Results: change in volume per atom and distance to the site's neighbours of point defects in crystals that contain gallium

The values of change in volume per atom and distance to the site's neighbours shown here for 9 point defects in crystals that contain gallium come from PET-OMat-S+D3(BJ) calculations carried out in UPET 0.3.1.

```
crystal     crystal structure                      defect  change in volume (%)  mean distance to neighbours (Å)
Ga2SeS                   P3m1   I-doped, cell of 32 atoms                  1.62                            2.745
Ga3InSe4                 P3m1                    16.7% Sn                  1.96                            2.725
Al2Ga2Se3S               P3m1                      25% Cl                 -0.23                            2.676
GaS                      R-3m                     12.5% C                 -3.76                            1.964
GaAlP2                  P-4m2  Hg-doped, cell of 32 atoms                  1.38                            2.512
Ga2SbP                  P-4m2  Si-doped, cell of 32 atoms                  0.24                            2.411
AlGaIn2N4                P3m1  Ge-doped, cell of 48 atoms                 -1.11                            1.892
Ga4Te2SeS                P3m1                      25% Hg                  3.24                            2.543
GaSe                 P6_3/mmc                      25% Bi                  4.05                            2.850
```

Crystals with a larger change in volume per atom mostly show a larger distance to the site's neighbours as well, with some exceptions. This does not hold for Hg-doped GaAlP2 and Al2Ga2Se3S with 25% Cl. The change in volume per atom of Hg-doped GaAlP2 is larger (1.38 % against -0.23 %), but its distance to the site's neighbours of 2.512 Å is smaller than the 2.676 Å of Al2Ga2Se3S with 25% Cl.

Taking only the 5 crystals that contain selenium, the mean distance to the site's neighbours is 2.708 Å. For the others it is 2.195 Å. In this set, Ge-doped AlGaIn2N4 has the smallest distance to the site's neighbours, at 1.892 Å, and GaSe with 25% Bi the largest distance to the site's neighbours, at 2.850 Å.